Table of effective hole mass and band gap for crystals of space group Cm

For 7 crystals of space group Cm we computed the effective hole mass and band gap with GFN1-xTB in tblite 0.8.0, and the results are collected in the table. Before these calculations, the structures had already been relaxed with PBE+D3(BJ). The mean atomic mass is not a calculated property here. It is taken straight from the composition given by the formula.

```
crystal    hole mass (mₑ)  band gap (eV)  mean atomic mass (u)
W4Se7S               1.15            1.6                 110.0
WMoSe3S              1.41            1.5                  91.5
W4SeS7               1.12            1.9                  86.6
W3MoSe2S6            1.29            1.8                  83.1
W2MoSeS5             1.07            1.9                  78.1
WMo2Se2S4            1.26            1.7                  73.5
WMo3Se3S5            1.43            1.6                  72.4
```

If you compare two crystals from the table, the one with the larger band gap usually has the smaller effective hole mass. An example that breaks the trend is W3MoSe2S6, which has a larger band gap than W4Se7S (1.8 eV and 1.6 eV) but an effective hole mass that is larger (1.29 mₑ and 1.15 mₑ). Sorted from the largest effective hole mass to the smallest effective hole mass, the list starts with WMo3Se3S5 at 1.43 mₑ and ends with W2MoSeS5 at 1.07 mₑ.